The elastic constant C12 and Poisson's ratio below were calculated for 9 crystals that contain nitrogen with MACE-MPA-0, using MACE.

| crystal | C12 (GPa) | Poisson's ratio |
|---|---|---|
| Ta2WN3 (P-62m) | 365.8 | 0.399 |
| CrBeN2 (P6_3/mmc) | 269.9 | 0.342 |
| TiMoCN (P3m1) | 199.0 | 0.338 |
| TiZnN2 (I-42d) | 125.4 | 0.335 |
| HfCr3N4 (Pm-3m) | 128.9 | 0.329 |
| Hf8BN3O4 (R-3m) | 156.5 | 0.317 |
| HfV5CN5 (P3m1) | 155.0 | 0.317 |
| Mn2FeC6N6 (P-31m) | 45.2 | 0.285 |
| YScN2 (I4_1/amd) | 96.8 | 0.219 |

The highest elastic constant C12 belongs to Ta2WN3 at 365.8 GPa, the lowest elastic constant C12 to Mn2FeC6N6 at 45.2 GPa. In most cases, a crystal with a higher Poisson's ratio also has a higher elastic constant C12. TiZnN2 and Hf8BN3O4 are an exception. With 0.335 against 0.317, TiZnN2 has the higher Poisson's ratio, yet its elastic constant C12 of 125.4 GPa is lower than the 156.5 GPa of Hf8BN3O4.